**Computed change in volume per atom and distance to the site's neighbours for point defects in crystals that contain selenium**

We calculate the change in volume per atom and distance to the site's neighbours of 14 point defects in crystals that contain selenium with r2SCAN+rVV10, using VASP 6.6.1, and collect the results in the table below.

| crystal | crystal structure | defect | change in volume (%) | mean distance to neighbours (Å) |
|---|---|---|---|---|
| TaInSe2 | P-6m2 | 25% Ga | -0.8 | 3.282 |
| Ge2Sb4Te7Se | Pm | I-doped, cell of 28 atoms | 1.2 | 3.179 |
| HfSn2SeS5 | P3m1 | 20% Sb | 4.5 | 3.028 |
| ZrHf2Se3S3 | P3m1 | Sb-doped, cell of 36 atoms | 0.7 | 2.945 |
| Ge3SnTeSe3 | Pm | 16.7% Sb | 1.0 | 2.889 |
| Ge4Se3S | Pm | 16.7% Bi | 4.0 | 2.872 |
| WMo3Te6Se2 | Pm | 8.33% Bi | -0.2 | 2.870 |
| Ge7SnSe8 | Cm | Cl-doped, cell of 32 atoms | -0.9 | 2.857 |
| Ge3SnSe3S | Pm | Bi-doped, cell of 32 atoms | 0.9 | 2.785 |
| Cd3TeSeS | P3m1 | Sb-doped, −1.5% biaxial strain in the (0001) plane, cell of 24 atoms | 0.4 | 2.736 |
| GaInSe2 | P6_3mc | Hg-doped, −1.5% biaxial strain in the (0001) plane, cell of 32 atoms | -1.5 | 2.680 |
| In2SeS | P-6m2 | 25% Hg | -1.1 | 2.642 |
| GeSnSe2 | Pmn2_1 | 25% Al | -1.8 | 2.454 |
| Pt3TeSe5 | P3m1 | 20% P | -3.0 | 2.417 |

Of all crystals listed, HfSn2SeS5 with 20% Sb shows the largest change in volume per atom, at 4.5 %, while Pt3TeSe5 with 20% P shows the smallest, at -3.0 %. The change in volume per atom and the distance to the site's neighbours follow a common tendency, with a larger change in volume per atom generally going with a larger distance to the site's neighbours.

The tendency does not hold for Ge4Se3S with 16.7% Bi and TaInSe2 with 25% Ga. With a change in volume per atom of 4.0 %, Ge4Se3S with 16.7% Bi exceeds TaInSe2 with 25% Ga (-0.8 %) in this respect, but its distance to the site's neighbours of 2.872 Å is smaller than that of TaInSe2 with 25% Ga, which is 3.282 Å. The mean change in volume per atom is 1.6 % among the 6 crystals that contain sulfur and -0.8 % among the others.